Films with (11-20) faces: surface energy, minimum direct gap and mean nearest-neighbour distance

The table lists the surface energy, minimum direct gap and mean nearest-neighbour distance of 9 films with (11-20) faces, calculated with PBE in the unnamed plane-wave code.

```
crystal	crystal structure	film	surface energy (J/m²)	minimum direct gap (eV)	mean nearest-neighbour distance (Å)
InN(11-20)	wurtzite	5.4 Å	1.30	0.38	2.11
AlGa2AsP2(11-20)	P3m1	5.9 Å	0.77	0.61	2.38
Al5P3N2(11-20)	R3m	5.4 Å	0.71	0.73	2.10
AlIn4Sb3N2(11-20)	R3m	4.1 Å	0.13	1.08	2.34
SnPb4Te2Se3(11-20)	R3m	4.5 Å	0.16	1.36	2.89
CdHgTeS(11-20)	P3m1	4.5 Å	0.07	1.79	2.56
CdHgTeSe(11-20)	P3m1	4.5 Å	0.10	1.81	2.65
ZnCdSe2(11-20)	R3m	4.2 Å	0.20	2.09	2.45
MgZnO2(11-20)	P3m1	8.2 Å	1.10	2.10	1.94
```

Where the surface energy is higher, the mean nearest-neighbour distance is usually smaller. SnPb4Te2Se3(11-20) has a higher surface energy than CdHgTeS(11-20) (0.16 J/m² against 0.07 J/m²). Its mean nearest-neighbour distance is nevertheless larger: 2.89 Å against 2.56 Å. Likewise, ZnCdSe2(11-20) has a higher surface energy than AlIn4Sb3N2(11-20) (0.20 J/m², 0.13 J/m²), and still its mean nearest-neighbour distance of 2.45 Å is larger than the 2.34 Å found for AlIn4Sb3N2(11-20). The largest mean nearest-neighbour distance belongs to SnPb4Te2Se3(11-20), at 2.89 Å. The smallest mean nearest-neighbour distance belongs to MgZnO2(11-20), at 1.94 Å.